## Calculated elastic constant C33, bulk modulus and density of states near the Fermi level for crystals that contain strontium

For 10 crystals that contain strontium, the table gives the elastic constant C33, bulk modulus and density of states near the Fermi level as calculated in GPAW 26.7.0 at the PBEsol level.

| crystal | structure | C33 (GPa) | bulk modulus (GPa) | DOS within 0.2 eV of the Fermi level (states/eV per atom) |
|---|---|---|---|---|
| SrNiO2 | P4/mmm | 179.6 | 130 | 0.703 |
| SrCuO2 | P4/mmm | 172.6 | 123 | 0.180 |
| SrCrO2 | P4/mmm | 131.7 | 120 | 0.734 |
| Sr2AgPtAs2 | P-6m2 | 82.5 | 69 | 0.339 |
| SrSi2 | CdI2 type | 68.9 | 59 | 0.232 |
| Ba2SrSi6 | P-3m1 | 71.7 | 59 | 0.306 |
| SrPt2O6 | P-31m | 92.5 | 96 | 1.097 |
| SrLi2Ga2 | I4/mmm | 60.6 | 32 | 0.315 |
| SrPdGe3 | I4mm | 126.1 | 83 | 0.364 |
| SrPd2O6 | P-31m | 96.6 | 97 | 1.105 |

Compared pair by pair, the crystal whose elastic constant C33 is higher usually has the higher bulk modulus too. SrPdGe3 and SrPt2O6 run counter to this tendency. The elastic constant C33 of SrPdGe3 (126.1 GPa) exceeds that of SrPt2O6 (92.5 GPa), whereas the bulk modulus of SrPdGe3 (83 GPa) is lower than that of SrPt2O6 (96 GPa). The mean bulk modulus is 113 GPa among the 5 crystals that contain oxygen and 60 GPa among the rest. SrNiO2 has the highest bulk modulus in the table, 130 GPa, and SrLi2Ga2 has the lowest bulk modulus, 32 GPa.